Listed below are 14 aluminium-doped crystals together with their distance to the site's neighbours, density of states near the Fermi level and substitution energy. The values come from PBE calculations performed in VASP.

| crystal | crystal structure | defect | mean distance to neighbours (Å) | DOS within 0.4 eV of the Fermi level (states/eV per atom) | substitution energy (eV) |
|---|---|---|---|---|---|
| Pt2Ge | P-62m | Al-doped, cell of 27 atoms | 2.5921 | 0.3 | -1.255 |
| YNi2Si2 | I4/mmm | Al-doped, cell of 25 atoms | 2.4611 | 0.5 | 0.661 |
| W2MoSi6 | C2/m | Al-doped, cell of 27 atoms | 2.6518 | 0.2 | 0.100 |
| LiB2C4 | Cmmm | Al-doped, cell of 28 atoms | 2.0775 | 0.2 | 1.936 |
| TiSi2 | Fddd | Al-doped, +1% biaxial strain in the (001) plane, cell of 36 atoms | 2.7201 | 0.4 | 0.398 |
| MoSiC2 | P3m1 | Al-doped, cell of 32 atoms | 2.0136 | 0.4 | 0.588 |
| FeCoNi | I4mm | Al-doped, cell of 27 atoms | 2.5461 | 1.1 | -1.020 |
| LaZn | CsCl type | Al-doped, cell of 32 atoms | 3.2693 | 1.0 | -0.090 |
| GaInPt | half-Heusler | Al-doped, cell of 24 atoms | 2.6816 | 0.4 | -0.361 |
| Hf2TiMoSi4 | Pm | Al-doped, cell of 32 atoms | 2.6763 | 0.5 | 0.535 |
| W2MoSi4Ge2 | Cm | Al-doped, cell of 27 atoms | 2.6813 | 0.2 | -0.633 |
| Si2Ge3Sn | P3m1 | Al-doped, cell of 24 atoms | 2.4689 | 0.1 | -0.343 |
| PdIrGe | P-62m | Al-doped, cell of 27 atoms | 2.5976 | 0.7 | -0.566 |
| MgPtO2 | R-3m | Al-doped, cell of 28 atoms | 1.7379 | 0.7 | -3.944 |

The distances to the site's neighbours and densities of states near the Fermi level listed here do not follow each other in any evident way. Al-doped Pt2Ge and Al-doped FeCoNi have nearly the same distance to the site's neighbours (2.5921 Å and 2.5461 Å) but clearly different densities of states near the Fermi level (0.3 states/eV per atom and 1.1 states/eV per atom).

The energies listed are those of neutral defects, taking the pure elements as the source and sink of the exchanged atoms.